### Films that contain tantalum compared by surface energy and mean nearest-neighbour distance

This entry collects the surface energy and mean nearest-neighbour distance of 11 films that contain tantalum. All values come from PET-OMAD-S calculations run in UPET.

| crystal | crystal structure | film | surface energy (J/m²) | mean nearest-neighbour distance (Å) |
|---|---|---|---|---|
| ZrTa2N3(10-10) | P-62m | 13.7 Å | 2.95 | 2.084 |
| TaNbCN(11-20) | R3m | 4.7 Å | 3.02 | 2.129 |
| MgTaN2(110) | P4/mmm | 10.9 Å | 1.19 | 2.119 |
| HfTa4C5(100) | C2/m | 4.6 Å | 4.07 | 2.058 |
| TaC(110) | zinc blende | 6.8 Å | 2.51 | 2.023 |
| MgTaNbO6(100) | P-42_1m | 9.5 Å | 1.09 | 1.912 |
| Ta4WC5(100) | I4/m | 10.6 Å | 2.18 | 2.113 |
| TaSi2(0001) | P6_422 | 6.6 Å | 2.28 | 2.561 |
| ZrTaN(100) | P4/nmm | 4.6 Å | 2.26 | 2.086 |
| TaW3(0001) | R-3m | 3.7 Å | 3.47 | 2.514 |
| TiTaVC3(110) | I4mm | 6.5 Å | 1.67 | 2.065 |

The surface energy ranges from 1.09 J/m² for MgTaNbO6(100) to 4.07 J/m² for HfTa4C5(100). The mean nearest-neighbour distance and the surface energy show no clear relation in this table.